The table below lists 10 crystals that contain bismuth. For each crystal it gives the volume per atom and minimum direct gap. All values were calculated with rVV10 in Quantum ESPRESSO.

```json
[
  {"crystal": "PbBi2Te4 (R-3m)", "volume per atom (Å³)": 35.961, "minimum direct gap (eV)": 0.392},
  {"crystal": "SnBiSbTe4 (R3m)", "volume per atom (Å³)": 34.705, "minimum direct gap (eV)": 0.198},
  {"crystal": "GeBi4Te7 (P-3m1)", "volume per atom (Å³)": 34.639, "minimum direct gap (eV)": 0.352},
  {"crystal": "Ge2Bi2Te5 (P-3m1)", "volume per atom (Å³)": 32.589, "minimum direct gap (eV)": 0.514},
  {"crystal": "Bi2TeSe2 (R-3m)", "volume per atom (Å³)": 31.844, "minimum direct gap (eV)": 0.443},
  {"crystal": "GeBi2Se4 (R3m)", "volume per atom (Å³)": 28.832, "minimum direct gap (eV)": 0.348},
  {"crystal": "SnBiSbS4 (R3m)", "volume per atom (Å³)": 25.829, "minimum direct gap (eV)": 0.482},
  {"crystal": "Li3Bi (Fm-3m)", "volume per atom (Å³)": 19.140, "minimum direct gap (eV)": 0.940},
  {"crystal": "LaBi2ClO4 (P4/mmm)", "volume per atom (Å³)": 18.292, "minimum direct gap (eV)": 1.363},
  {"crystal": "YBi2ClO4 (P4/mmm)", "volume per atom (Å³)": 17.120, "minimum direct gap (eV)": 1.458}
]
```

Now compare the volume per atom with the minimum direct gap. Crystals with a larger volume per atom mostly have a smaller minimum direct gap. This is a tendency, not a strict rule. Take PbBi2Te4 and GeBi2Se4 as a counterexample. Their volume per atom values are 35.961 Å³ and 28.832 Å³. Their minimum direct gap values are 0.392 eV and 0.348 eV. So PbBi2Te4 has the larger volume per atom, but its minimum direct gap is larger. Let us start with the volume per atom. PbBi2Te4 has the largest volume per atom in the table, at 35.961 Å³. YBi2ClO4 has the smallest, at 17.120 Å³.